Table of formation energies for crystals of space group C2/m

8 crystals of space group C2/m with their formation energies, calculated with PBEsol in VASP. The mean atomic mass is not a calculated result. It follows from the formula.

```
crystal,mean atomic mass (u),formation energy (eV/atom)
SnPb4S5,110.78,-0.5308
Hf3Nb3C2N4,74.52,-1.3885
Hf2Nb3C2N3,70.17,-1.2585
VW3O8,60.87,-2.1017
ZnAg,86.62,-0.0652
W3Mo2Si10,68.28,-0.5107
Zr4TeSeN4,62.75,-1.6534
Hf3Ti4N7,58.93,-1.9423
```

Formation energy ranges from -2.1017 eV/atom for VW3O8 to -0.0652 eV/atom for ZnAg. On the whole, the higher the mean atomic mass, the higher the formation energy.

Hf3Nb3C2N4 and W3Mo2Si10 go against this. Hf3Nb3C2N4 has the higher mean atomic mass (74.52 u against 68.28 u) but a lower formation energy (-1.3885 eV/atom against -0.5107 eV/atom). The 4 crystals that contain nitrogen have a mean formation energy of -1.5607 eV/atom, the others -0.8021 eV/atom.